**The mean nearest-neighbour distance and net spin moment per atom of crystals of space group I4/mmm**

Calculations with VASP 6.6.1 at the PBE level furnish the mean nearest-neighbour distance and net spin moment per atom of the 12 crystals of space group I4/mmm collected in the following table.

```
crystal     mean nearest-neighbour distance (Å)  net moment per atom (μB)
MnAu2                                    2.7837                     1.354
Sc2MnS4Cl2                               2.3935                     0.333
Ni5Cu3                                   2.5064                     0.234
CsMn2P2                                  2.5501                     0.732
EuIr2Ge2                                 2.6341                     1.376
Al4CoNi2Pt                               2.5521                     0.123
BaMn2P2                                  2.4858                     0.583
Fe3C2                                    1.8912                     0.827
Co3Pd2Pt2                                2.5845                     0.922
MnPd3                                    2.7666                     1.175
MnFe3Pd4                                 2.6951                     1.747
Fe2Co3Pt2                                2.5583                     1.617
```

There is a general tendency for the mean nearest-neighbour distance to be larger in those crystals whose net spin moment per atom is larger. Compare Fe3C2 with Al4CoNi2Pt. With 0.827 μB against 0.123 μB, Fe3C2 has a larger net spin moment per atom, yet its mean nearest-neighbour distance of 1.8912 Å is smaller than the 2.5521 Å of Al4CoNi2Pt. No crystal in the table exceeds MnAu2 in mean nearest-neighbour distance (2.7837 Å), and none falls below Fe3C2 (1.8912 Å).